CHGNet 0.3.0 calculations performed in the chgnet package provide the change in volume per atom and distance to the site's neighbours of the 16 point defects in crystals that contain tellurium collected here.

| crystal | crystal structure | defect | change in volume (%) | mean distance to neighbours (Å) |
|---|---|---|---|---|
| LiTeH | Pmc2_1 | 25% P | -11.860 | 1.45 |
| BeTe | zinc blende | 12.5% S | -5.086 | 2.22 |
| ZnCu2GeTe4 | I-4 | 12.5% Co, +0.8% biaxial strain in the (001) plane | -0.925 | 2.42 |
| ZnHgTeS | R3m | 25% As | -3.107 | 2.49 |
| CdTe | wurtzite | P-doped, cell of 36 atoms | -2.036 | 2.54 |
| Ga2CdTe4 | I-4 | Cu-doped, cell of 35 atoms | -2.128 | 2.58 |
| MgCd3Te4 | R3m | 6.25% As | -1.293 | 2.64 |
| GeSnTeSe | R3m | In-doped, cell of 28 atoms | 3.311 | 2.66 |
| Mg3Zn5Te8 | Pmm2 | Al-doped, cell of 32 atoms | 0.207 | 2.66 |
| MgHg2Te2Se | P3m1 | 25% Ag | -2.082 | 2.72 |
| Cd2TeS | P3m1 | 11.1% Sb, +3% biaxial strain in the (0001) plane | 0.875 | 2.81 |
| ZnTe | zinc blende | I-doped, cell of 32 atoms | 0.603 | 2.86 |
| Cd5Te4S | R3m | I-doped, cell of 30 atoms | 1.339 | 3.18 |
| Ca4Te3Se | Pm-3m | Sr-doped, cell of 32 atoms | 1.001 | 3.24 |
| Ba2TeS | R-3m | 25% As, −0.75% biaxial strain in the (0001) plane | 1.798 | 3.29 |
| Sn4Te2SeS5 | Cm | 16.7% I | 1.419 | 3.32 |

Change in volume per atom and distance to the site's neighbours are positively correlated in this set: crystals whose change in volume per atom is larger mostly have a larger distance to the site's neighbours. One exception concerns In-doped GeSnTeSe and Sr-doped Ca4Te3Se. The change in volume per atom is larger for In-doped GeSnTeSe (3.311 %) than for Sr-doped Ca4Te3Se (1.001 %), whereas the distance to the site's neighbours is smaller for In-doped GeSnTeSe (2.66 Å) than for Sr-doped Ca4Te3Se (3.24 Å). The comparison of ZnCu2GeTe4 with 12.5% Co with Cu-doped Ga2CdTe4 also departs from the trend. Although the change in volume per atom of ZnCu2GeTe4 with 12.5% Co is larger (-0.925 % compared with -2.128 %), its distance to the site's neighbours of 2.42 Å is smaller than the 2.58 Å found for Cu-doped Ga2CdTe4. The largest change in volume per atom in the table belongs to In-doped GeSnTeSe (3.311 %), the smallest change in volume per atom to LiTeH with 25% P (-11.860 %).